Debye temperature and band gap of crystals that contain barium

This table summarises the Debye temperature and band gap of 10 crystals that contain barium. The values are not measured but were calculated with LDA in VASP. The column of mean atomic mass is obtained from the formula of each crystal rather than from the calculations.

\begin{tabular}{lrrr}
\hline
crystal & elastic Debye temperature (K) & mean atomic mass (u) & band gap (eV) \\
\hline
CsBa2PI2 (P-6m2) & 155.41 & 115 & 1.0 \\
Ba6GeSnO2 (Fm-3m) & 234.24 & 105 & 0.0 \\
Ba2SeS (P4/mmm) & 237.04 & 96 & 1.8 \\
Ba4Se3S5 (P1) & 183.47 & 79 & 0.9 \\
BaLiTeF (P4/nmm) & 250.27 & 73 & 2.5 \\
BaSrO2 (P-6m2) & 335.45 & 64 & 2.6 \\
Ba2TiSnO6 (Fm-3m) & 563.03 & 54 & 3.1 \\
BaVO3 (cubic perovskite) & 640.05 & 47 & 0.0 \\
BaTiO3 (R3m) & 480.11 & 47 & 2.0 \\
BaSrZrTiO6 (Pmm2) & 552.70 & 46 & 2.4 \\
\hline
\end{tabular}

The Debye temperature is highest for BaVO3, at 640.05 K, and lowest for CsBa2PI2, at 155.41 K. As a rule, though with some exceptions, the crystals with a higher mean atomic mass are those with a lower Debye temperature. Ba2TiSnO6 departs from this tendency. Its mean atomic mass is higher than that of BaTiO3 (54 u against 47 u), yet its Debye temperature is higher (563.03 K against 480.11 K).